## A table of band gap and effective electron mass for crystals of space group R3m

Using VASP 6.6.1 with r2SCAN, I calculated the band gap and effective electron mass of 7 crystals of space group R3m, and these are the values. Before these calculations, the structures were relaxed with PBE. Unlike the other columns, the mean atomic mass follows directly from the formula.

```
crystal  mean atomic mass (u)  band gap (eV)  electron mass (mₑ)
Cd2SeS                     84          0.999                0.11
Cd5SeS4                    77          1.105                0.13
Zn4CdS5                    53          2.006                0.19
Mg5SeS4                    33          3.293                0.26
Al4As3P                    45          1.765                0.33
YTlSeS                    101          1.676                1.12
CsNbO3                     55          3.623                1.61
```

The largest band gap I found is that of CsNbO3 (3.623 eV). The smallest band gap is that of Cd2SeS (0.999 eV). Broadly, the band gap rises with the effective electron mass across the table, though not in every case. This does not hold for YTlSeS and Zn4CdS5. With 1.12 mₑ against 0.19 mₑ, YTlSeS has the larger effective electron mass, yet its band gap is smaller: 1.676 eV against 2.006 eV.